# Mean nearest-neighbour distance and band gap of single layers that contain chlorine

The table lists the mean nearest-neighbour distance and band gap of 10 single layers that contain chlorine, calculated with LAK in VASP 6.6.1.

```
crystal    mean nearest-neighbour distance (Å)  band gap (eV)
MgCl2                                    2.502          7.287
ZnCl2                                    2.484          5.538
CdCl2                                    2.681          4.756
BiCl3                                    2.753          3.934
Bi2BrCl5                                 2.763          3.825
Bi2Br3Cl3                                2.799          3.672
Bi2Br5Cl                                 2.849          3.537
LiBiCl4                                  2.659          3.381
AgBiCl4                                  2.744          2.238
CoCl2                                    2.465          1.780
```

The band gap is largest for MgCl2, at 7.287 eV, and smallest for CoCl2, at 1.780 eV. In this table the band gap and the mean nearest-neighbour distance show no clear relation. Averaged over the 6 crystals that contain bismuth, the band gap is 3.431 eV. For the rest it is 4.840 eV.